For 15 crystals that contain sulfur, SevenNet calculations at the SevenNet-0 level give the density and formation energy shown below.

```
crystal                    density (g/cm³)  formation energy (eV/atom)
ZrHf5S2 (C2)                         10.50                     -0.6478
Cd2SO (P4/mmm)                        6.61                     -0.6054
ZrHf3S8 (P-42m)                       5.96                     -1.3914
CeSO (half-Heusler)                   5.64                     -2.2442
Cd4Te2SeS (Pm)                        5.28                     -0.5351
Cd3TeS2 (P3m1)                        4.99                     -0.5557
CaTi2PbSO5 (Amm2)                     4.98                     -2.5060
CdSO4 (Cmcm)                          4.52                     -1.3923
CsNbS3 (cubic perovskite)             4.45                     -0.8748
CaCuSO (Pmmm)                         3.93                     -1.2036
YInMoGeS8 (I-4m2)                     3.46                     -0.5706
Mg5HgSe2S4 (P3m1)                     3.36                     -1.1396
Li3AlGa2S6 (C2/m)                     3.17                     -0.9929
Mg2TeS (R3m)                          3.05                     -1.1031
Na2SO (P31m)                          2.13                     -1.0064
```

Formation energy and density are not clearly related in these data. The 6 entries that contain oxygen average -1.4930 eV/atom in formation energy, against -0.8679 eV/atom for all other entries.